## Computed lattice parameter c, formation energy and density for crystals of space group R-3c that contain oxygen

We calculated the lattice parameter c, formation energy and density of 8 crystals of space group R-3c that contain oxygen with SevenNet-0+D3(BJ), using SevenNet 0.13.0. The results are given in the table. The mean atomic mass follows directly from the formula and was not calculated.

| crystal | mean atomic mass (u) | c (Å) | formation energy (eV/atom) | density (g/cm³) |
|---|---|---|---|---|
| LaLuO3 | 72.38 | 14.25 | -3.6540 | 8.27 |
| LuYO3 | 62.37 | 14.09 | -3.5823 | 7.49 |
| NaSr3BiO6 | 53.71 | 11.79 | -2.2720 | 5.79 |
| LuScO3 | 53.58 | 14.22 | -3.4980 | 6.80 |
| LiBiO3 | 52.78 | 14.43 | -1.3015 | 7.11 |
| Ga2O3 | 37.49 | 13.53 | -1.9402 | 6.30 |
| LiNbO3 | 29.57 | 13.78 | -2.5152 | 4.52 |
| Al2O3 | 20.39 | 13.04 | -3.1365 | 3.94 |

Of all entries, LiBiO3 has the largest lattice parameter c (14.43 Å). NaSr3BiO6 has the smallest (11.79 Å). There is a tendency for the density to increase with the lattice parameter c.

LuScO3 and LuYO3 go against this tendency. The lattice parameter c of LuScO3 is larger (14.22 Å against 14.09 Å), yet its density is lower (6.80 g/cm³ against 7.49 g/cm³). For the 3 crystals that contain lutetium, the mean lattice parameter c is 14.19 Å, against 13.31 Å for the rest.